**Maximum shift of a host atom, gap between filled and empty levels and outward shift of the neighbours for a set of point defects in crystals that contain sulfur**

The table lists the maximum shift of a host atom, gap between filled and empty levels and outward shift of the neighbours of 8 point defects in crystals that contain sulfur. All values were calculated with PBE+D3(BJ) in the unnamed plane-wave code.

```
crystal   crystal structure                                                      defect  max. shift of a host atom (Å)  gap between filled and empty levels (eV)  mean outward shift of neighbours (Å)
AsPS3                P2_1/c                                 P vacancy, cell of 39 atoms                            1.0                                     0.161                                  −0.2
Sn2SeS3               P-3m1  Se-on-Sn antisite (next to 4 S and 2 Se), cell of 36 atoms                            0.0                                     1.032                                   0.0
In3TeSeS                 Cm            S-on-Se antisite (site 2 of 2), cell of 36 atoms                            0.0                                     0.377                                   0.0
HfSnS4                P-3m1                         Hf-on-Sn antisite, cell of 24 atoms                            0.0                                     0.436                                   0.0
W4SeS7                 P3m1                   W vacancy (site 1 of 4), cell of 47 atoms                            0.1                                     0.000                                   0.0
Sb4Te3S3                 P1   S-on-Sb antisite (next to 2 S and 4 Te), cell of 40 atoms                            0.4                                     0.000                                   0.0
HfSn3S8                  Cm                   S vacancy (site 1 of 8), cell of 47 atoms                            0.3                                     0.000                                   0.2
Sb2Te2S                 R3m                  Sb vacancy (3-fold site), cell of 34 atoms                            0.3                                     0.000                                   0.2
```

The 3 crystals that contain tin have a mean gap between filled and empty levels of 0.489 eV. For the others, the mean is 0.108 eV. In most pairs of crystals, the one with the larger gap between filled and empty levels has the smaller maximum shift of a host atom. The P vacancy in AsPS3 and the W vacancy in W4SeS7 go against this. Although the P vacancy in AsPS3 has the larger gap between filled and empty levels of the two (0.161 eV and 0.000 eV), its maximum shift of a host atom of 1.0 Å is larger than the 0.1 Å of the W vacancy in W4SeS7.